# Crystals of three elements: effective electron masses

This table gives the effective electron masses of 10 crystals of three elements as calculated with SCAN in VASP 6.6.1. All calculations start from structures that were relaxed earlier with r2SCAN. The column of mean atomic mass comes from the formula, not from the calculations.

| crystal | electron mass (mₑ) | mean atomic mass (u) |
|---|---|---|
| Mg2SnF6 (P-62m) | 0.619 | 31.26 |
| SiGeO4 (P321) | 0.565 | 27.45 |
| Ca2SnO4 (Pbam) | 0.380 | 37.55 |
| HfGeO4 (P-4m2) | 0.284 | 52.52 |
| Hf3TiO8 (P-4m2) | 1.403 | 59.28 |
| MgSO4 (Cmcm) | 0.490 | 20.06 |
| Si2CO6 (C222) | 0.537 | 18.24 |
| ZrGeO4 (P-4m2) | 0.288 | 37.98 |
| TiGeO4 (P-4m2) | 0.391 | 30.75 |
| MgZn4O5 (I-4m2) | 0.226 | 36.58 |

Of all crystals in the table, Hf3TiO8 has the largest effective electron mass, at 1.403 mₑ, and MgZn4O5 the smallest, at 0.226 mₑ. In these data the effective electron mass does not follow the mean atomic mass in any evident way. Moving one element down its group gives the series TiGeO4 0.391 mₑ, ZrGeO4 0.288 mₑ, HfGeO4 0.284 mₑ, and the effective electron mass falls throughout.